### Computed minimum optical phonon frequency, density and maximum zone-centre phonon frequency without LO shift: crystals of space group Pmmm

We calculated the minimum optical phonon frequency, density and maximum zone-centre phonon frequency without LO shift for 13 crystals of space group Pmmm and collected the results in the table below. The method was PET-OMAD-S, and the program was UPET. The mean atomic mass in the table was not a result of the calculations. It followed directly from the chemical formula.

```
crystal     min. optical phonon at Γ (cm⁻¹)  density (g/cm³)  mean atomic mass (u)  max. phonon at Γ, no LO shift (cm⁻¹)
HfWO4                                    42            10.01                 71.05                                792.31
LiAlS2                                  -87             1.96                 24.51                                505.59
Hf2NbVSi4                              -106             8.13                 76.65                                390.79
Al3CuPtRu                               -62             7.69                 73.44                                388.61
HfTi2MoSi4                              -79             6.70                 60.31                                388.09
ZrHf2TaSi4                              -75             9.14                 92.69                                367.05
ZrHfTi2Si4                              -26             6.31                 59.72                                361.84
Hf7VSi8                                 -62             9.50                 95.32                                354.48
Hf7TaSi8                                -42            10.11                103.44                                348.10
Hf7NbSi8                                -42             9.57                 97.94                                347.76
Tl2Pt10AsP                               53            18.10                176.10                                319.02
InAg3Se2                                -70             6.59                 99.40                                206.26
Sn6Te3SeS2                             -102             6.10                103.18                                164.40
```

The mean atomic mass and the maximum zone-centre phonon frequency without LO shift tended to move in opposite directions. Crystals whose mean atomic mass was higher mostly had a maximum zone-centre phonon frequency without LO shift that was lower. The trend breaks for Hf2NbVSi4 and ZrHfTi2Si4. Although the mean atomic mass of Hf2NbVSi4 is higher (76.65 u, compared with 59.72 u for ZrHfTi2Si4), the maximum zone-centre phonon frequency without LO shift of Hf2NbVSi4 is higher (390.79 cm⁻¹, compared with 361.84 cm⁻¹). The table showed phonon frequencies, and a few of them were negative. A negative value here was the usual way to write an imaginary frequency, and it meant that this form of the structure was not stable.